Calculated values of Young's modulus, maximum zone-centre phonon frequency without LO shift and Debye temperature are given below for 11 crystals of three elements. All were obtained with PET-OMAD-S in UPET 0.3.1.

| crystal | structure | Young's modulus (GPa) | max. phonon at Γ, no LO shift (cm⁻¹) | elastic Debye temperature (K) |
|---|---|---|---|---|
| Ta3Si5C8 | P-4 | 221 | 794.4 | 511.4 |
| Ti3Si5C8 | P-4 | 210 | 802.2 | 709.9 |
| TiMo2N3 | P2/m | 207 | 696.4 | 481.1 |
| Y3TlC | Pm-3m | 150 | 327.6 | 348.2 |
| SrMg4Si3 | P4/mmm | 93 | 401.9 | 455.9 |
| Mo6SbSe8 | R-3 | 89 | 304.1 | 265.0 |
| NaCaP | P-62m | 73 | 290.0 | 420.0 |
| In5Sb2P3 | I-4m2 | 60 | 295.3 | 226.1 |
| CaInGe | P-62m | 49 | 190.3 | 215.9 |
| TlBiTe2 | R-3m | 45 | 112.4 | 149.7 |
| Hg3Te2S | I-4m2 | 34 | 205.2 | 132.8 |

For Ti3Si5C8, a Debye temperature of 709.9 K is obtained, the highest in the table. The lowest, 132.8 K, is obtained for Hg3Te2S. A higher Debye temperature mostly goes with a higher Young's modulus. One departure from this is found for Ti3Si5C8 compared with Ta3Si5C8. The Debye temperature is higher for Ti3Si5C8 (709.9 K against 511.4 K), but the Young's modulus is lower (210 GPa against 221 GPa). Averaged over the 3 crystals that contain silicon, the Debye temperature is 559.1 K. For the remaining crystals the average is 279.9 K.